For this table we took 10 crystals of three elements and ran LDA calculations in CP2K to get their band gap and effective hole mass. We did not relax the structures in these runs. That had been done beforehand with PBE.

| crystal | structure | band gap (eV) | hole mass (mₑ) |
|---|---|---|---|
| Cd2SeS | P3m1 | 0.343 | 0.18 |
| Tl3ICl2 | P-6m2 | 1.869 | 0.40 |
| ScInO3 | R-3 | 2.929 | 1.81 |
| ZnSnO3 | R32 | 0.785 | 1.78 |
| B3SbP2 | Cc | 0.920 | 0.30 |
| AlInO3 | P6_3/mmc | 1.988 | 1.45 |
| Ga3InN4 | R3m | 0.455 | 0.25 |
| Na3AsSe4 | P-42_1c | 0.356 | 0.78 |
| Sc2Si2O7 | C2/m | 4.182 | 3.16 |
| SnSiO4 | Immm | 1.670 | 1.59 |

The largest effective hole mass in the table belonged to Sc2Si2O7 (3.16 mₑ), and the smallest effective hole mass belonged to Cd2SeS (0.18 mₑ). Crystals whose effective hole mass was larger usually had a band gap that was larger as well, with some exceptions.

An exception we marked was ZnSnO3. Its effective hole mass of 1.78 mₑ was larger than the 0.40 mₑ of Tl3ICl2, but its band gap of 0.785 eV came out smaller than the 1.869 eV of Tl3ICl2. We saw the same thing again with Na3AsSe4 and B3SbP2. Of the two, Na3AsSe4 had the larger effective hole mass (0.78 mₑ versus 0.30 mₑ), and still it had the smaller band gap, 0.356 eV versus 0.920 eV. ScInO3 had an effective hole mass of 1.81 mₑ and ZnSnO3 one of 1.78 mₑ, nearly equal, yet the band gap of ScInO3 was 2.929 eV and that of ZnSnO3 was 0.785 eV. We grouped together the 5 crystals that contain oxygen. Their effective hole mass averaged 1.96 mₑ, while the other crystals averaged 0.38 mₑ.